I ran RPBE calculations in VASP for 12 crystals of two elements, and the table below gives the Fermi velocity and density of states near the Fermi level that came out of them. For the structures, I took the ones previously relaxed with PBEsol. The mean atomic mass in the table is not a result of the calculations but follows directly from the formula.

| crystal | structure | mean Fermi velocity (×10⁵ m/s) | DOS within 0.2 eV of the Fermi level (states/eV per atom) | mean atomic mass (u) |
|---|---|---|---|---|
| GaCu3 | Pmmm | 9.9 | 0.298 | 65 |
| ZnCu3 | Pmmm | 9.4 | 0.304 | 64 |
| MoP | WC type | 6.2 | 0.385 | 63 |
| TiGa3 | I4/mmm | 5.5 | 0.361 | 64 |
| NbH2 | fluorite | 5.5 | 0.325 | 32 |
| NbCd3 | Cu3Au type | 4.8 | 0.419 | 108 |
| RhRu | WC type | 4.7 | 1.086 | 102 |
| AgPt3 | Cu3Au type | 4.3 | 0.904 | 173 |
| AlPt3 | Cu3Au type | 3.9 | 0.661 | 153 |
| CrFe2 | P-3m1 | 3.4 | 0.984 | 55 |
| V2F | Fmmm | 3.0 | 0.804 | 40 |
| Cr2Al | I4/mmm | 2.8 | 0.850 | 44 |

No crystal in the table has a Fermi velocity above that of GaCu3, which is 9.9 ×10⁵ m/s, or below that of Cr2Al, which is 2.8 ×10⁵ m/s. The density of states near the Fermi level and the Fermi velocity broadly run against each other here, so that a higher density of states near the Fermi level usually comes with a lower Fermi velocity. An example that does not follow the pattern is RhRu, whose density of states near the Fermi level of 1.086 states/eV per atom exceeds the 0.804 states/eV per atom of V2F, while the Fermi velocity of RhRu (4.7 ×10⁵ m/s) is higher than that of V2F (3.0 ×10⁵ m/s).